Here we turn to 13 films with (11-20) faces that contain magnesium. Their density of states near the Fermi level, surface energy and work function, as listed in the table, come from calculations with PBEsol performed in VASP.

\begin{tabular}{lrrrrr}
\hline
crystal & crystal structure & film & DOS within 0.2 eV of the Fermi level (states/eV per atom) & surface energy (J/m²) & work function (eV) \\
\hline
MgBC(11-20) & P-6m2 & 8.5 Å & 0.254 & 1.762 & 3.41 \\
SrMgCuSb2(11-20) & P3m1 & 6.7 Å & 0.254 & 0.503 & 3.52 \\
Li4MgHg2Ge(11-20) & R3m & 11.4 Å & 0.282 & 0.714 & 3.69 \\
MgAl2Si2(11-20) & P-3m1 & 6.1 Å & 0.328 & 1.030 & 4.70 \\
MgPb2(11-20) & P-6m2 & 6.9 Å & 0.418 & 0.445 & 3.57 \\
MgZnCuO3(11-20) & P3m1 & 6.4 Å & 0.432 & 1.054 & 5.00 \\
MgFeO2(11-20) & R-3m & 4.4 Å & 0.482 & 1.765 & 3.23 \\
Mg2ZnNiSn2(11-20) & R3m & 8.7 Å & 0.509 & 0.986 & 4.11 \\
Y2MgC2(11-20) & P-6m2 & 5.6 Å & 0.548 & 1.342 & 3.28 \\
MgMnMo2N4(11-20) & P-3m1 & 4.3 Å & 0.565 & 2.975 & 4.11 \\
Li5Mg(11-20) & P-6m2 & 6.1 Å & 0.622 & 0.570 & 3.03 \\
CaMgSi(11-20) & P-6m2 & 6.9 Å & 0.725 & 1.000 & 3.73 \\
MgSiAs2(11-20) & P3m1 & 6.0 Å & 0.864 & 0.424 & 5.13 \\
\hline
\end{tabular}

Across these crystals, density of states near the Fermi level and work function appear to vary independently of one another. Consider Li4MgHg2Ge(11-20) and CaMgSi(11-20). Their work function is practically the same, 3.69 eV against 3.73 eV, but their density of states near the Fermi level is not, at 0.282 states/eV per atom against 0.725 states/eV per atom.